# Calculated density of states near the Fermi level and change in volume per atom for point defects in crystals that contain sulfur

Below are density of states near the Fermi level and change in volume per atom of 6 point defects in crystals that contain sulfur. They come from PBE+D3(BJ) calculations run in the unnamed plane-wave code.

```
crystal    crystal structure                      defect  DOS within 0.4 eV of the Fermi level (states/eV per atom)  change in volume (%)
Ge5Se3S7                P3m1                    14.3% Cl                                                      0.247                 2.087
TaWSe3S                 P3m1  Cl-doped, cell of 24 atoms                                                      0.273                 0.389
TaW2MoS8                Pmm2                    12.5% Nb                                                      0.279                 0.400
W3MoTe4S4                 Pm  Br-doped, cell of 24 atoms                                                      0.319                 2.505
TaMoS4                 P-6m2   W-doped, cell of 24 atoms                                                      0.330                 0.091
HfTaSeS3                P3m1   Y-doped, cell of 24 atoms                                                      0.331                 0.748
```

In these data, the change in volume per atom does not follow the density of states near the Fermi level in any clear way.